Density and maximum zone-centre phonon frequency without LO shift of crystals that contain sodium

Below are 7 crystals that contain sodium. We calculated their density and maximum zone-centre phonon frequency without LO shift with SevenNet-0, using SevenNet 0.13.0.

<table>
<tr><th>crystal</th><th>structure</th><th>density (g/cm³)</th><th>max. phonon at Γ, no LO shift (cm⁻¹)</th></tr>
<tr><td>NaGdTi2O6</td><td>I-42m</td><td>5.4</td><td>783.1</td></tr>
<tr><td>Na6BiP</td><td>P-6m2</td><td>2.8</td><td>188.7</td></tr>
<tr><td>NaLaCd4P4</td><td>P2/m</td><td>5.2</td><td>278.9</td></tr>
<tr><td>NaLaTiNbO6</td><td>F-43m</td><td>5.3</td><td>754.9</td></tr>
<tr><td>ThNa2F6</td><td>P-62m</td><td>5.3</td><td>442.9</td></tr>
<tr><td>NaLiTa2O6</td><td>P4/mmm</td><td>6.5</td><td>930.4</td></tr>
<tr><td>NaSc2AgO4</td><td>C2/m</td><td>4.7</td><td>514.1</td></tr>
</table>

The maximum zone-centre phonon frequency without LO shift spans from 188.7 cm⁻¹ for Na6BiP to 930.4 cm⁻¹ for NaLiTa2O6. As a rule, a higher maximum zone-centre phonon frequency without LO shift comes with a higher density. There may be exceptions. Not all crystals follow it. NaSc2AgO4 has a higher maximum zone-centre phonon frequency without LO shift than NaLaCd4P4, 514.1 cm⁻¹ versus 278.9 cm⁻¹. Its density, however, is lower: 4.7 g/cm³ versus 5.2 g/cm³. 4 crystals in the table contain oxygen. Their mean maximum zone-centre phonon frequency without LO shift is 745.6 cm⁻¹. For the others, the mean is 303.5 cm⁻¹.